For 6 crystals of space group P-6m2, the table gives net spin moment per atom and maximum zone-centre phonon frequency without LO shift. The values come from rVV10 calculations run in the unnamed plane-wave code. The mean atomic mass is not a calculated result. It follows from the formula.

| crystal | net moment per atom (μB) | max. phonon at Γ, no LO shift (cm⁻¹) | mean atomic mass (u) |
|---|---|---|---|
| VBN2 | 0.4 | 997 | 22 |
| NbFeS4 | 0.3 | 395 | 46 |
| NbFeTe2Se2 | 0.3 | 260 | 94 |
| NbFeSe2S2 | 0.3 | 379 | 62 |
| CrBN2 | 0.3 | 1040 | 23 |
| NbVS4 | 0.2 | 391 | 45 |

Of all entries, CrBN2 has the highest maximum zone-centre phonon frequency without LO shift (1040 cm⁻¹) and NbFeTe2Se2 the lowest (260 cm⁻¹). As a rule, the entries with a higher maximum zone-centre phonon frequency without LO shift are those with a lower mean atomic mass. The trend does not hold for NbFeS4 and NbVS4. Although the maximum zone-centre phonon frequency without LO shift of NbFeS4 is higher (395 cm⁻¹ versus 391 cm⁻¹), its mean atomic mass is higher (46 u versus 45 u).